Elastic constant C44 and mean nearest-neighbour distance of crystals of space group P-6m2

The elastic constant C44 and mean nearest-neighbour distance in this table were calculated for 9 crystals of space group P-6m2 with PBEsol. The calculations were run in VASP.

```
crystal      C44 (GPa)  mean nearest-neighbour distance (Å)
NbW2CN2         229.79                               2.1859
Nb4AlSiN2       151.94                               2.3166
CuRu5           114.55                               2.6007
NiCu3            51.03                               2.4909
Zn3Pd            46.23                               2.6234
CaPbO2           31.80                               2.4510
RbGe2AsBr2       23.34                               2.9555
Y4P2Se3          10.14                               2.7789
Cs2Mg2I3Br3       0.53                               2.9946
```

In general, the elastic constant C44 tends to be lower where the mean nearest-neighbour distance is larger, though not in every case. Not every pair follows the pattern. For CuRu5 and CaPbO2, the mean nearest-neighbour distances are 2.6007 Å and 2.4510 Å, so CuRu5 has the larger mean nearest-neighbour distance, yet the elastic constants C44 are 114.55 GPa and 31.80 GPa, and the elastic constant C44 of CuRu5 is the higher one. Of all entries, NbW2CN2 has the smallest mean nearest-neighbour distance at 2.1859 Å, and Cs2Mg2I3Br3 the largest at 2.9946 Å.